## Computed lattice parameter a and elastic constant C44 for crystals with the rock-salt structure

For this sheet I ran MACE-MPA-0 calculations in MACE on 12 crystals with the rock-salt structure. The table gives the resulting lattice parameter a and elastic constant C44.

```
crystal  a (Å)  C44 (GPa)
InSb      6.12       9.09
TiAs      5.14      43.68
MgO       4.26     135.87
NaF       4.74      27.78
HfN       4.53     107.95
NaBr      6.04       9.75
GdS       5.62      30.19
ScN       4.52     177.41
PbO       5.27      26.86
InS       5.65      12.51
LaSe      6.10      17.99
ZrS       5.24      16.46
```

Crystals with a higher elastic constant C44 mostly have a smaller lattice parameter a. The tendency does not hold for GdS and ZrS: although the elastic constant C44 of GdS (30.19 GPa) is higher than that of ZrS (16.46 GPa), the lattice parameter a of GdS (5.62 Å) is larger than that of ZrS (5.24 Å). A further exception is LaSe against InS: LaSe has the higher elastic constant C44 (17.99 GPa versus 12.51 GPa), but its lattice parameter a is larger, at 6.10 Å compared with 5.65 Å. The elastic constant C44 ranges from 9.09 GPa for InSb up to 177.41 GPa for ScN.